# Density and volume per atom of crystals that contain hydrogen

This table gives calculated values of density and volume per atom for 9 crystals that contain hydrogen. The calculations were done with PBE in VASP. Only the mean atomic mass column was not calculated in this way: it is taken from the formula.

```json
[
  {"crystal": "Hf8H (I-4m2)", "density (g/cm³)": 12.88, "mean atomic mass (u)": 159, "volume per atom (Å³)": 20.5},
  {"crystal": "SnH2 (P4/mmm)", "density (g/cm³)": 5.62, "mean atomic mass (u)": 40, "volume per atom (Å³)": 11.9},
  {"crystal": "LaH (P3_1)", "density (g/cm³)": 5.61, "mean atomic mass (u)": 70, "volume per atom (Å³)": 20.7},
  {"crystal": "Sb2P3H (P-3m1)", "density (g/cm³)": 5.29, "mean atomic mass (u)": 56, "volume per atom (Å³)": 17.7},
  {"crystal": "GaH3 (Cmmm)", "density (g/cm³)": 3.28, "mean atomic mass (u)": 18, "volume per atom (Å³)": 9.2},
  {"crystal": "AlH (C2/m)", "density (g/cm³)": 2.07, "mean atomic mass (u)": 14, "volume per atom (Å³)": 11.2},
  {"crystal": "ZnH5 (I4/mmm)", "density (g/cm³)": 1.66, "mean atomic mass (u)": 12, "volume per atom (Å³)": 11.7},
  {"crystal": "Li4BH (P-3m1)", "density (g/cm³)": 0.95, "mean atomic mass (u)": 7, "volume per atom (Å³)": 11.5},
  {"crystal": "LiH5 (P6/mmm)", "density (g/cm³)": 0.29, "mean atomic mass (u)": 2, "volume per atom (Å³)": 11.3}
]
```

There is a tendency here: the higher the density, the higher the mean atomic mass. It does not hold for every pair. Not every pair follows this. The mean atomic mass of SnH2 (40 u) is lower than that of LaH (70 u), even though SnH2 has a higher density, 5.62 g/cm³ against 5.61 g/cm³. To find the density, divide the mean atomic mass by the volume per atom. If the mass is in u and the volume in Å³, multiply the result by 1.6605 to convert it to g/cm³. Of the crystals in the table, Hf8H has the highest density, at 12.88 g/cm³, and LiH5 has the lowest, at 0.29 g/cm³. As a rule, PBE gives volumes a little above the measured ones, and therefore densities a little below them.